I ran SevenNet-l3i5 calculations in SevenNet for 13 crystals that contain oxygen and collected their mean nearest-neighbour distance, formation energy and density in the table below.

| crystal | structure | mean nearest-neighbour distance (Å) | formation energy (eV/atom) | density (g/cm³) |
|---|---|---|---|---|
| Al2O3 | Ia-3 | 1.88 | −2.993 | 3.74 |
| MgTiO3 | R-3 | 1.91 | −2.963 | 3.78 |
| Mg2Al3GaO8 | R-3m | 1.95 | −2.763 | 3.88 |
| Sc3InO6 | R3 | 2.09 | −3.019 | 4.67 |
| MgZn7O8 | Pm | 2.00 | −1.590 | 5.11 |
| Sr2TiSnO6 | Fm-3m | 2.15 | −2.666 | 5.56 |
| Zr3NbO8 | Amm2 | 2.08 | −3.027 | 5.91 |
| CsLuTi2O6 | Amm2 | 2.00 | −2.857 | 6.19 |
| BaSrZrHfO6 | Cm | 2.21 | −3.302 | 6.70 |
| RhO2 | rutile | 1.98 | −0.759 | 6.89 |
| Bi2TeCl2O | P-4m2 | 2.96 | −0.430 | 7.02 |
| Lu2Zr2O7 | Fd-3m | 2.14 | −3.399 | 7.48 |
| HfSnO3 | Pnma | 2.14 | −2.511 | 7.97 |

Mean nearest-neighbour distance and density broadly move together. Most crystals with a larger mean nearest-neighbour distance also have a higher density. One exception is Sc3InO6: its mean nearest-neighbour distance is larger than that of RhO2 (2.09 Å against 1.98 Å), yet its density is lower (4.67 g/cm³ against 6.89 g/cm³). BaSrZrHfO6 and Lu2Zr2O7 are a second exception: BaSrZrHfO6 has the larger mean nearest-neighbour distance (2.21 Å against 2.14 Å), yet its density of 6.70 g/cm³ is lower than the 7.48 g/cm³ of Lu2Zr2O7. No crystal in the table exceeds HfSnO3 in density (7.97 g/cm³), and none falls below Al2O3 (3.74 g/cm³).